Results for crystals of four elements: densities of states near the Fermi level

For 10 crystals of four elements, the densities of states near the Fermi level were calculated with LDA, using PySCF 2.15.1, and the results are collected in the table. The geometries come from a prior relaxation with rev-vdW-DF2, a method other than the one used for the properties. The mean atomic mass in the table is not a calculated result but follows directly from the formula.

```json
[
  {"crystal": "ReWTe2Se2 (P-6m2)", "DOS within 0.2 eV of the Fermi level (states/eV per atom)": 0.43, "mean atomic mass (u)": 131},
  {"crystal": "TaWTe2Se2 (P-6m2)", "DOS within 0.2 eV of the Fermi level (states/eV per atom)": 0.49, "mean atomic mass (u)": 130},
  {"crystal": "ZrGe2PbTe5 (P3m1)", "DOS within 0.2 eV of the Fermi level (states/eV per atom)": 0.23, "mean atomic mass (u)": 120},
  {"crystal": "HfWTe2S2 (P-6m2)", "DOS within 0.2 eV of the Fermi level (states/eV per atom)": 0.41, "mean atomic mass (u)": 114},
  {"crystal": "Cd3SnTe2Se2 (P4mm)", "DOS within 0.2 eV of the Fermi level (states/eV per atom)": 0.28, "mean atomic mass (u)": 109},
  {"crystal": "GaGe2SbTe5 (P3m1)", "DOS within 0.2 eV of the Fermi level (states/eV per atom)": 0.29, "mean atomic mass (u)": 108},
  {"crystal": "GaInGe2Te5 (P3m1)", "DOS within 0.2 eV of the Fermi level (states/eV per atom)": 0.37, "mean atomic mass (u)": 108},
  {"crystal": "HfWSnSe6 (P3m1)", "DOS within 0.2 eV of the Fermi level (states/eV per atom)": 0.23, "mean atomic mass (u)": 106},
  {"crystal": "HfNbMoSe6 (P3m1)", "DOS within 0.2 eV of the Fermi level (states/eV per atom)": 0.45, "mean atomic mass (u)": 93},
  {"crystal": "SiSnPbC (P3m1)", "DOS within 0.2 eV of the Fermi level (states/eV per atom)": 0.30, "mean atomic mass (u)": 92}
]
```

Between the density of states near the Fermi level and the mean atomic mass, no consistent trend can be seen here. If only the 3 crystals that contain tin are taken, the mean density of states near the Fermi level is 0.27 states/eV per atom. For the crystals that remain it is 0.38 states/eV per atom.